**Effective hole mass and band gap in a set of crystals of space group I-4**

We calculated the effective hole mass and band gap of 9 crystals of space group I-4 with PBE, using GPAW, and the results are collected in the table. Before these calculations, the structures had been relaxed with a different method, PBEsol. The mean atomic mass comes straight from the formula and is not an outcome of the calculations.

```
crystal    hole mass (mₑ)  band gap (eV)  mean atomic mass (u)
Ga4InAs5            0.057          0.342                    77
HfSi4C5             1.270          1.804                    35
Ga4InP5             0.205          1.639                    55
MgCdGe2P4           0.257          1.414                    51
AlGaAg2S4           0.560          1.480                    55
Si4SnC5             0.481          1.634                    29
Al5As4P             0.264          1.461                    47
SiSnS4              0.803          2.203                    46
Si4GeC5             0.471          1.460                    25
```

The largest band gap in the table belongs to SiSnS4, at 2.203 eV, and the smallest to Ga4InAs5, at 0.342 eV. The band gap and the effective hole mass tend to move together. A larger band gap usually comes with a larger effective hole mass, but not in every case. The tendency does not always hold. For Ga4InP5 the band gap is 1.639 eV, for Si4GeC5 it is 1.460 eV. The effective hole mass of Ga4InP5 is 0.205 mₑ, which is smaller than the 0.471 mₑ of Si4GeC5. The 3 crystals that contain gallium have a mean band gap of 1.154 eV, the others one of 1.663 eV.